## The formation energy and density of states near the Fermi level of crystals of space group P-62m

The table covers 9 crystals of space group P-62m. Its columns give the formation energy and density of states near the Fermi level, as calculated with r2SCAN in the unnamed code.

| crystal | formation energy (eV/atom) | DOS within 0.2 eV of the Fermi level (states/eV per atom) |
|---|---|---|
| ScAgSn | -0.505 | 0.19 |
| ScPdSi | -1.018 | 0.53 |
| Ti6Si2B | -0.706 | 0.57 |
| NbMoSi | -0.589 | 0.36 |
| HfTiSi | -0.804 | 0.47 |
| ThAlRh | -0.952 | 0.60 |
| HfOsSi | -0.894 | 0.41 |
| ThCoPb | -0.237 | 0.31 |
| Zr3Al3Cu2Pt | -0.721 | 0.45 |

Of the crystals in the table, ThCoPb has the highest formation energy, at -0.237 eV/atom. ScPdSi has the lowest, at -1.018 eV/atom. Most crystals with a higher formation energy show a lower density of states near the Fermi level. Ti6Si2B and HfOsSi are an exception. Ti6Si2B has the higher formation energy (-0.706 eV/atom against -0.894 eV/atom). Yet its density of states near the Fermi level is higher, at 0.57 states/eV per atom against 0.41 states/eV per atom.